## Crystals of four elements: volume per atom, maximum zone-centre phonon frequency without LO shift, minimum optical phonon frequency and formation energy

This table covers 10 crystals of four elements. The volume per atom, maximum zone-centre phonon frequency without LO shift, minimum optical phonon frequency and formation energy shown for each were calculated with MACE-MPA-0+D3(BJ), with MACE as the code.

| crystal | structure | volume per atom (Å³) | max. phonon at Γ, no LO shift (cm⁻¹) | min. optical phonon at Γ (cm⁻¹) | formation energy (eV/atom) |
|---|---|---|---|---|---|
| AuSbP2Se6 | C2 | 25.623 | 425 | -46.70 | -0.09 |
| InCuSeS | Cc | 22.672 | 306 | 59.33 | -0.48 |
| Ga8Te2Se5S | Pm | 25.696 | 291 | 20.98 | -0.53 |
| YSc4In2N7 | Cm | 12.064 | 598 | 102.63 | -1.41 |
| Si2GeSnO8 | P3m1 | 20.538 | 1134 | -233.43 | -2.14 |
| HfZn2GeO6 | R3 | 10.857 | 657 | 113.75 | -2.25 |
| SrAl2PbO6 | I-42m | 10.836 | 674 | -133.78 | -2.54 |
| MgHf2ZnO6 | R3 | 11.607 | 640 | 114.85 | -3.11 |
| Ba2SrTi3O9 | Pm | 12.728 | 804 | -85.92 | -3.34 |
| LaLuAl2O6 | R32 | 10.414 | 765 | -107.11 | -3.56 |

The largest volume per atom in the table belongs to Ga8Te2Se5S (25.696 Å³), and the smallest to LaLuAl2O6 (10.414 Å³). On the whole, the formation energy goes up with the volume per atom: where the volume per atom is larger, the formation energy is mostly higher too. One exception is Ba2SrTi3O9 compared with HfZn2GeO6: Ba2SrTi3O9 has the larger volume per atom of the two (12.728 Å³ against 10.857 Å³), yet its formation energy is lower (-3.34 eV/atom against -2.25 eV/atom). Among the 3 crystals that contain selenium, the mean volume per atom comes to 24.664 Å³. The other crystals reach a mean of 12.721 Å³. The phonon frequencies are listed with imaginary values shown as negative numbers. Any such value tells us the structure isn't stable in this form. One limit to keep in mind: calculations of this kind do not show whether a crystal can be made, and some of these exist only on paper.